Longitudinal speed of sound, elastic constant C33 and transverse speed of sound for a set of crystals that contain hafnium

Listed below are 10 crystals that contain hafnium with their longitudinal speed of sound, elastic constant C33 and transverse speed of sound. These are calculated values, obtained with SevenNet-0+D3(BJ) in SevenNet.

| crystal | structure | longitudinal speed of sound (km/s) | C33 (GPa) | transverse speed of sound (km/s) |
|---|---|---|---|---|
| ZrHf3Se8 | P-42m | 4.010 | 148.4 | 1.27 |
| HfCdO3 | R3c | 5.491 | 207.2 | 2.83 |
| MgHf2ZnO6 | R3 | 5.518 | 212.1 | 2.76 |
| Mg2HfGeO6 | R3 | 6.429 | 216.9 | 3.52 |
| Y4HfGe3O14 | R-3m | 7.050 | 269.4 | 3.82 |
| Y4Zr3HfO14 | R-3m | 6.929 | 282.7 | 3.78 |
| ZrHfGe2O8 | I-4 | 6.811 | 324.0 | 3.41 |
| Zr3Hf2O10 | R-3m | 6.792 | 326.4 | 3.53 |
| ZrHfGe2O8 | I-4m2 | 6.966 | 408.1 | 3.58 |
| HfSi6C7 | R3m | 8.377 | 422.9 | 4.15 |

The transverse speed of sound and the longitudinal speed of sound tend to rise together: crystals with a higher transverse speed of sound mostly show a higher longitudinal speed of sound. An exception can be seen in HfCdO3, whose transverse speed of sound (2.83 km/s) is higher than that of MgHf2ZnO6 (2.76 km/s), while its longitudinal speed of sound (5.491 km/s) is lower than that of MgHf2ZnO6 (5.518 km/s). The transverse speed of sound is highest for HfSi6C7 and lowest for ZrHf3Se8, at 4.15 km/s and 1.27 km/s.